The table below lists 14 point defects in crystals that contain oxygen with their maximum atomic spin moment and gap between filled and empty levels. All of these values come from r2SCAN calculations run in VASP 6.6.1.

```
crystal   crystal structure                                      defect  max. spin moment of an atom (μB)  gap between filled and empty levels (eV)
CuAgPO4              P2_1/c                Cu vacancy, cell of 27 atoms                              0.70                                     0.081
SiO2               P4_12_12                                    12.5% Sb                              0.23                                     1.214
CaHClO               P6_3mc                                     12.5% P                              0.37                                     0.000
Sr4SnO6                R-3c                  Ga-doped, cell of 44 atoms                              0.12                                     0.029
ScHfTaO6             P4_2nm                Sc vacancy, cell of 35 atoms                              0.49                                     0.000
Y2Sc4O9                  R3  Sc vacancy (5-fold site), cell of 59 atoms                              0.46                                     0.756
BAsO4                   I-4          B-on-As antisite, cell of 30 atoms                              0.41                                     1.344
KAgO2                  Cmcm                                      25% Sr                              0.21                                     0.000
Cd2SnO4              spinel                Cd vacancy, cell of 27 atoms                              0.19                                     0.000
GeO2                   Pbcn                  Cu-doped, cell of 24 atoms                              0.64                                     0.000
SnO2                 rutile                                     12.5% P                              0.42                                     0.000
MgCO3                  R-3c                  Co-doped, cell of 40 atoms                              2.71                                     1.902
CaGe2O5                 P-1                   B-doped, cell of 32 atoms                              0.47                                     0.978
SnSiO4               C222_1                  Sb-doped, cell of 24 atoms                              0.23                                     1.001
```

In this table there is no clear connection between the gap between filled and empty levels and the maximum atomic spin moment. Of all the crystals here, Co-doped MgCO3 has the largest maximum atomic spin moment, at 2.71 μB, and Ga-doped Sr4SnO6 has the smallest, at 0.12 μB.